## Debye temperature and lattice parameter a across crystals with the rock-salt structure

I ran SevenNet-0 calculations in SevenNet for 9 crystals with the rock-salt structure. The table gives their Debye temperature and lattice parameter a.

| crystal | elastic Debye temperature (K) | a (Å) |
|---|---|---|
| ScBi | 161 | 6.05 |
| ScSb | 178 | 5.91 |
| SnSe | 200 | 6.06 |
| RbF | 214 | 5.73 |
| SnS | 220 | 5.85 |
| GeTe | 266 | 6.01 |
| ScAs | 305 | 5.49 |
| ScP | 469 | 5.32 |
| ScN | 711 | 4.51 |

Crystals with a larger lattice parameter a mostly have a lower Debye temperature. It is a tendency, not a strict rule. GeTe is one case that doesn't fit. Its lattice parameter a of 6.01 Å is larger than the 5.73 Å of RbF. Its Debye temperature of 266 K is higher than the 214 K of RbF. The highest Debye temperature belongs to ScN, with 711 K. The lowest belongs to ScBi, with 161 K. The series ScN 711 K, ScP 469 K, ScAs 305 K, ScSb 178 K, ScBi 161 K changes only one element, down the periodic table. The Debye temperature falls throughout.